Shear modulus, electronic permittivity and Poisson's ratio for a set of crystals that contain yttrium

The table lists the shear modulus, electronic permittivity and Poisson's ratio of 16 crystals that contain yttrium. All values were calculated with PBEsol in VASP.

```
crystal            shear modulus (GPa)  electronic relative permittivity  Poisson's ratio
YScF6 (Fm-3m)                     35.4                             2.104            0.321
YAsO4 (I4_1/a)                    73.1                             4.080            0.298
Y2GaInO6 (R3)                     63.5                             4.489            0.327
YGa2InO6 (R3)                     66.9                             4.569            0.332
Y4Hf3TiO14 (R-3m)                101.6                             4.878            0.269
YScTa2O8 (P2)                     49.9                             4.910            0.334
YScTa2O8 (P1)                     69.2                             5.118            0.272
Na3YIn2S6 (C2/m)                  29.4                             5.887            0.254
YAl2GaN4 (P-42m)                  58.7                             6.039            0.341
YAl2InN4 (P-42m)                  55.1                             6.329            0.342
YAl4N5 (I4/m)                    146.7                             6.380            0.228
YAlN2 (P-4m2)                     38.0                             6.447            0.380
YScN2 (R3m)                       33.3                             6.823            0.383
YSc2Al3N6 (C2/m)                 142.7                             8.072            0.223
YScGaN3 (P3m1)                    80.4                             9.818            0.319
Y2ScGaN4 (R3m)                    80.0                            10.669            0.312
```

The electronic permittivity is highest for Y2ScGaN4, with 10.669. It is lowest for YScF6, with 2.104. Knowing the electronic permittivity of a crystal here says little about its shear modulus. For YAl4N5 and YAlN2, the electronic permittivity is nearly the same, 6.380 against 6.447. The shear modulus differs clearly, 146.7 GPa against 38.0 GPa. The electronic permittivity averages 7.572 over the 8 crystals that contain nitrogen. Over the rest it averages 4.504.